### Band gaps in crystals of space group P2/m that contain oxygen, computed values

Using FLEUR MaX-R8.1 with WC, band gaps were calculated for 13 crystals of space group P2/m that contain oxygen. The table gives the results. Geometries come from an earlier relaxation with PBEsol. The mean atomic mass is not a calculated result. It follows directly from the formula.

| crystal | mean atomic mass (u) | band gap (eV) |
|---|---|---|
| Hf3GeO8 | 61.3 | 2.5 |
| GeSn3O8 | 46.4 | 0.9 |
| LaScO3 | 46.4 | 2.8 |
| AlInCu2O4 | 41.6 | 1.1 |
| HfTi3O8 | 37.5 | 2.0 |
| ZrGe3O8 | 36.4 | 1.4 |
| AlGaCu2O4 | 36.0 | 1.4 |
| ScAlCu2O4 | 32.9 | 2.0 |
| ZrSiGe2O8 | 32.7 | 1.6 |
| Ti3GeO8 | 28.7 | 1.6 |
| ZrSi3O8 | 25.3 | 1.3 |
| Li2NiCuO4 | 25.0 | 0.0 |
| Si3GeO8 | 23.7 | 3.7 |

For these entries, band gap and mean atomic mass appear unrelated. The 4 crystals that contain copper have a mean band gap of 1.1 eV. The others average 2.0 eV.